# Distance to the site's neighbours and change in volume per atom of point defects in crystals that contain oxygen

For this part of the report, 11 point defects in crystals that contain oxygen were calculated with PBE in Quantum ESPRESSO, and their distance to the site's neighbours and change in volume per atom are given in the table.

| crystal | crystal structure | defect | mean distance to neighbours (Å) | change in volume (%) |
|---|---|---|---|---|
| Cu2S3O12 | R-3 | Ni-doped, cell of 34 atoms | 1.9401 | -3.0 |
| SnPb2O4 | P4_2/mbc | Ta-doped, cell of 28 atoms | 2.0267 | 0.4 |
| ZrTiPb2O6 | P4mm | In-doped, cell of 40 atoms | 2.3119 | 0.3 |
| SnO2 | P4_2/mnm | Si-doped, cell of 24 atoms | 1.8688 | -4.7 |
| CaRh2O4 | spinel | 6.25% F | 2.4208 | -0.1 |
| SiSn3O8 | R-3 | Cl-doped, cell of 24 atoms | 2.4610 | 12.0 |
| Li2HfWO6 | R3 | Pb-doped, cell of 40 atoms | 2.3637 | 5.6 |
| ReO3 | P6_322 | 25% Nb, +1.5% biaxial strain in the (0001) plane | 1.9848 | 1.7 |
| Zn5CdO6 | P3m1 | Cu-doped, cell of 36 atoms | 2.0090 | -0.1 |
| WO3 | ReO3 type | F-doped, cell of 32 atoms | 2.0114 | 0.4 |
| KNbO3 | R3m | 25% W | 1.9575 | -3.7 |

I found that a larger change in volume per atom usually went together with a larger distance to the site's neighbours. An exception to this was ReO3 with 25% Nb: its change in volume per atom (1.7 %) was larger than that of CaRh2O4 with 6.25% F (-0.1 %), but its distance to the site's neighbours (1.9848 Å) was smaller than that of CaRh2O4 with 6.25% F (2.4208 Å).